## Formation energy and density of states near the Fermi level of crystals of space group I4_1/amd

Listed here are 8 crystals of space group I4_1/amd together with their formation energy and density of states near the Fermi level, which were obtained from PBEsol calculations in GPAW. As for the mean atomic mass, it is fixed by the formula and does not depend on the calculations.

```
crystal  formation energy (eV/atom)  mean atomic mass (u)  DOS within 0.2 eV of the Fermi level (states/eV per atom)
NbS2                          -0.97                 52.34                                                       0.37
LiFeSe2                       -0.49                 55.18                                                       0.95
LiAu                          -0.45                101.95                                                       0.31
Mo2N                          -0.42                 68.64                                                       0.68
Hg2Ge                          0.34                157.94                                                       0.44
Zn2Bi                          0.17                113.25                                                       0.43
NbSe2                         -0.65                 83.62                                                       0.41
NaAuS2                        -0.40                 71.02                                                       0.27
```

At the upper end of the range of formation energy lies Hg2Ge with 0.34 eV/atom, and at the lower end NbS2 with -0.97 eV/atom. There is a general tendency for the formation energy to be higher where the mean atomic mass is higher. An exception is LiAu: its mean atomic mass (101.95 u) is higher than that of NaAuS2 (71.02 u), yet its formation energy, -0.45 eV/atom, is lower than that of NaAuS2 (-0.40 eV/atom).